**Longitudinal speed of sound and volume per atom for crystals that contain magnesium**

The table lists longitudinal speed of sound and volume per atom for 12 crystals that contain magnesium, calculated with PET-MAD-S 1.6 in UPET.

```
crystal              longitudinal speed of sound (km/s)  volume per atom (Å³)
MgTiB4 (Immm)                                      9.96                  8.96
MgSnO3 (R-3)                                       6.99                 11.30
MgHfZn4 (F-43m)                                    4.00                 16.11
Mg3ZnSe4 (R-3m)                                    5.02                 20.13
Li6Mg5Al (P3m1)                                    6.09                 20.15
Mg10Al3Cd (Cm)                                     5.60                 21.36
MgZn2CdS4 (P-42m)                                  5.14                 21.68
Mg3Zn6Cd3Se4S8 (Cm)                                4.67                 22.83
Mg4TeSe2S (I-42m)                                  4.69                 27.03
Mg4Te3S (Cm)                                       4.02                 30.60
MgZnTe2 (R3m)                                      3.70                 31.02
Mg5HgTe4Se2 (P3m1)                                 3.61                 31.47
```

The highest longitudinal speed of sound belongs to MgTiB4 (9.96 km/s), the lowest to Mg5HgTe4Se2 (3.61 km/s). By and large, the crystals with the higher longitudinal speed of sound are those with the smaller volume per atom.

Compare MgZn2CdS4 with MgHfZn4. With 5.14 km/s, MgZn2CdS4 has the higher longitudinal speed of sound (against 4.00 km/s), yet its volume per atom of 21.68 Å³ is larger than the 16.11 Å³ of MgHfZn4. Mg10Al3Cd and Mg3ZnSe4 are another exception. Mg10Al3Cd has the higher longitudinal speed of sound (5.60 km/s against 5.02 km/s), yet its volume per atom is larger than that of Mg3ZnSe4 (21.36 Å³ against 20.13 Å³). The 4 crystals that contain tellurium have a mean longitudinal speed of sound of 4.00 km/s. The others average 5.93 km/s.